**Computed band gap, electron affinity, mean nearest-neighbour distance and surface energy for films that contain oxygen**

The table lists the band gap, electron affinity, mean nearest-neighbour distance and surface energy of 13 films that contain oxygen, as calculated with r2SCAN in the unnamed plane-wave code.

| crystal | crystal structure | film | band gap (eV) | electron affinity (eV) | mean nearest-neighbour distance (Å) | surface energy (J/m²) |
|---|---|---|---|---|---|---|
| SiGeO4(110) | C222_1 | 15.0 Å | 5.027 | 3.58 | 1.64 | 1.1 |
| Y2Si2O7(110) | C2/m | 16.3 Å | 4.869 | 1.68 | 1.74 | 1.1 |
| Sc2O3(100) | C2/m | 5.6 Å | 4.346 | 2.30 | 2.03 | 1.0 |
| LaAlO3(11-20) | R-3c | 10.7 Å | 4.257 | 2.18 | 1.97 | 1.5 |
| YNbO4(010) | C2/c | 16.4 Å | 3.841 | 3.56 | 1.94 | 1.3 |
| TiO2(101) | I4_1/amd | 3.5 Å | 3.512 | 4.64 | 1.83 | 0.6 |
| BaSrZn2S2O2(010) | Amm2 | 3.9 Å | 3.115 | 2.09 | 2.13 | 0.6 |
| Sr2SnO4(110) | Cmce | 7.8 Å | 2.946 | 2.19 | 2.11 | 1.2 |
| ZrGeO4(010) | Cmmm | 6.8 Å | 2.418 | 5.38 | 1.90 | 1.0 |
| SnO2(001) | Pbcn | 5.2 Å | 1.462 | 6.14 | 2.00 | 1.6 |
| MgBi2O6(100) | P4_2/mnm | 7.3 Å | 1.159 | 7.03 | 2.04 | 1.1 |
| NbNiO4(001) | P2/c | 9.9 Å | 0.581 | 6.98 | 1.86 | 1.2 |
| WSiO4(110) | I4_1md | 6.5 Å | 0.548 | 4.33 | 1.71 | 1.1 |

The electron affinity is largest for MgBi2O6(100) and smallest for Y2Si2O7(110), with values of 7.03 eV and 1.68 eV respectively. In general, the band gap is smaller where the electron affinity is larger. An exception is seen for SiGeO4(110) and BaSrZn2S2O2(010): SiGeO4(110) has the larger electron affinity of the two (3.58 eV against 2.09 eV), yet its band gap is larger (5.027 eV against 3.115 eV).